# Change in volume per atom and distance to the site's neighbours of rhodium-doped crystals

The numbers in this table are calculated, not measured: change in volume per atom and distance to the site's neighbours for 14 rhodium-doped crystals, from HSE06 runs in the unnamed plane-wave code.

| crystal | crystal structure | defect | change in volume (%) | mean distance to neighbours (Å) |
|---|---|---|---|---|
| SiN2 | Pa-3 | Rh-doped, cell of 48 atoms | 1.733 | 1.98 |
| LiLa2FeO6 | R-3 | Rh-doped, cell of 40 atoms | 1.681 | 1.92 |
| CoSn2 | I4/mcm | Rh-doped, cell of 24 atoms | 1.308 | 2.75 |
| Si3N4 | P6_3/m | Rh-doped, cell of 42 atoms | 1.213 | 1.94 |
| GeO2 | P4_2/mnm | Rh-doped, cell of 48 atoms | 0.690 | 1.94 |
| MoN | P6_3/mmc | Rh-doped, cell of 32 atoms | 0.542 | 2.30 |
| ZnS | P6_3mc | Rh-doped, cell of 32 atoms | 0.455 | 2.39 |
| ZrO2 | P4_2/nmc | Rh-doped, cell of 48 atoms | 0.361 | 1.97 |
| GaFe2AgTe4 | I-42m | Rh-doped, cell of 32 atoms | -0.497 | 2.65 |
| Au | fcc | Rh-doped, cell of 27 atoms | -0.838 | 2.88 |
| Ti | hcp | Rh-doped, cell of 36 atoms | -0.886 | 2.87 |
| SrTiO3 | I4/mcm | Rh-doped, cell of 40 atoms | -1.082 | 2.73 |
| Ag | fcc | Rh-doped, cell of 27 atoms | -1.138 | 2.88 |
| Au5Sn | R32 | Rh-doped, cell of 24 atoms | -2.182 | 2.89 |

In most cases the crystal with the larger distance to the site's neighbours has the smaller change in volume per atom. Compare Rh-doped CoSn2 with Rh-doped ZrO2: distance to the site's neighbours is 2.75 Å and 1.97 Å, change in volume per atom is 1.308 % and 0.361 %. So Rh-doped CoSn2 has the larger distance to the site's neighbours but the larger change in volume per atom. Splitting the table: the 3 crystals that contain nitrogen average 1.163 % in change in volume per atom, the rest -0.193 %.